In the following table you will find 15 crystals that contain indium together with their electronic permittivity, maximum zone-centre phonon frequency without LO shift and minimum optical phonon frequency. All of these numbers were calculated with PBEsol in VASP 6.6.1.

| crystal | electronic relative permittivity | max. phonon at Γ, no LO shift (cm⁻¹) | min. optical phonon at Γ (cm⁻¹) |
|---|---|---|---|
| In2SeS (Pmn2_1) | 12.19 | 291.4 | 36.31 |
| Rb2AlInSe4 (I-42m) | 5.34 | 346.2 | 58.74 |
| Li2YInO4 (I-4m2) | 4.19 | 518.8 | 47.77 |
| InF3 (P-3m1) | 2.69 | 536.8 | 140.67 |
| YScIn2N4 (R3m) | 9.92 | 588.8 | 88.72 |
| YScIn2N4 (P2/m) | 9.07 | 591.1 | 106.04 |
| Sc2GaInN4 (Pmm2) | 9.30 | 626.6 | -37.77 |
| ScInCu2O4 (P2/m) | 5.73 | 671.3 | 39.59 |
| Al2GaInN4 (Pm) | 5.64 | 720.7 | 114.66 |
| Al5InN6 (R3) | 5.00 | 737.0 | 154.04 |
| YAl2InO6 (R32) | 4.48 | 741.9 | -99.03 |
| In2Ge2O7 (Fd-3m) | 4.77 | 782.2 | 57.27 |
| NbInO4 (P2/c) | 5.30 | 790.9 | 115.87 |
| VInO4 (P2/c) | 6.93 | 805.2 | 89.49 |
| VInO4 (I4_1/amd) | 4.84 | 908.1 | 34.57 |

Of all the crystals here, In2SeS has the highest electronic permittivity (12.19), while InF3 has the lowest (2.69). There is no clear tendency linking the electronic permittivities and the maximum zone-centre phonon frequencies without LO shift of these crystals. Before reading the table, keep in mind that a negative frequency is my way of recording an imaginary one. If a structure shows an imaginary frequency, it is not stable in this form.